Table of formation energy, mean nearest-neighbour distance and net spin moment per atom for crystals of three elements

The formation energy, mean nearest-neighbour distance and net spin moment per atom in this table were calculated for 12 crystals of three elements with PBE. The calculations were run in the unnamed code.

```
crystal    structure  formation energy (eV/atom)  mean nearest-neighbour distance (Å)  net moment per atom (μB)
VWN2          P4/mmm                     -0.3606                                 2.12                      0.18
Ni2BrN         P-6m2                      0.5459                                 2.24                      0.00
Fe5Co2Ni3     P4/mmm                     -0.0168                                 2.51                      1.80
GdScSi2         Amm2                     -0.7873                                 2.67                      1.80
Co2CuPd         P4mm                      0.0505                                 2.51                      0.91
HfV3O8          Immm                     -2.5576                                 1.95                      0.25
CoSnO3           R-3                     -1.1487                                 2.06                      0.60
CoNiSi2         Pmm2                     -0.4577                                 2.36                      0.09
Nd2CoO4       I4/mmm                     -2.5181                                 2.10                      1.12
SmHfSi        I4/mmm                     -0.4900                                 2.94                      2.09
MnCdTe2       P4/mmm                     -0.1346                                 2.98                      1.20
Co5NiRu           Cm                      0.0945                                 2.49                      1.24
```

At 2.09 μB, the net spin moment per atom of SmHfSi is the largest listed here. The smallest value, 0.00 μB, is that of Ni2BrN. Crystals with a larger net spin moment per atom mostly also have a larger mean nearest-neighbour distance. HfV3O8 goes against this trend. Its net spin moment per atom is larger than that of Ni2BrN, 0.25 μB against 0.00 μB. Yet its mean nearest-neighbour distance is smaller, 1.95 Å against 2.24 Å.